# Elemental crystals: density, Fermi velocity, mean nearest-neighbour distance and density of states near the Fermi level

The following table gathers calculated density, Fermi velocity, mean nearest-neighbour distance and density of states near the Fermi level for 19 elemental crystals. The calculations were performed in VASP at the PBEsol+SOC level.

| crystal | structure | density (g/cm³) | mean Fermi velocity (×10⁵ m/s) | mean nearest-neighbour distance (Å) | DOS within 0.2 eV of the Fermi level (states/eV per atom) |
|---|---|---|---|---|---|
| Sn | I4/mmm | 7.466 | 15.30 | 3.282 | 0.518 |
| In | I4/mmm | 7.476 | 15.19 | 3.250 | 0.438 |
| Al | fcc | 2.776 | 14.46 | 2.837 | 0.407 |
| Ag | fcc | 10.793 | 14.12 | 2.863 | 0.263 |
| Cu | fcc | 9.291 | 10.96 | 2.523 | 0.296 |
| Na | bcc | 1.053 | 10.65 | 3.612 | 0.457 |
| K | bcc | 0.917 | 8.13 | 4.514 | 0.753 |
| W | bcc | 19.623 | 8.10 | 2.724 | 0.408 |
| Li | fcc | 0.574 | 7.93 | 3.050 | 0.497 |
| Rb | bcc | 1.647 | 7.29 | 4.820 | 0.890 |
| Ta | bcc | 17.046 | 5.90 | 2.840 | 1.374 |
| Mo | fcc | 10.215 | 5.47 | 2.804 | 1.232 |
| W | fcc | 19.021 | 4.74 | 2.831 | 0.998 |
| Ta | hcp | 16.595 | 4.67 | 2.871 | 1.290 |
| Hf | bcc | 14.053 | 4.05 | 3.015 | 1.768 |
| Ba | bcc | 3.933 | 3.71 | 4.223 | 1.240 |
| Pt | hcp | 21.381 | 3.33 | 2.735 | 1.587 |
| Ti | hcp | 4.763 | 2.73 | 2.839 | 1.071 |
| Sc | hcp | 3.158 | 2.45 | 3.168 | 1.913 |

The density of states near the Fermi level is highest for Sc, with 1.913 states/eV per atom, and lowest for Ag, with 0.263 states/eV per atom. A higher Fermi velocity tends to go with a lower density of states near the Fermi level in this table. Compare Sn with Cu: the Fermi velocity is higher for Sn (15.30 ×10⁵ m/s, against 10.96 ×10⁵ m/s), whereas the density of states near the Fermi level is higher (0.518 states/eV per atom, against 0.296 states/eV per atom). A similar departure is seen for Ta (bcc) relative to Ti: with a Fermi velocity of 5.90 ×10⁵ m/s against 2.73 ×10⁵ m/s, Ta (bcc) has the higher value, and yet its density of states near the Fermi level is higher, 1.374 states/eV per atom compared with 1.071 states/eV per atom for Ti.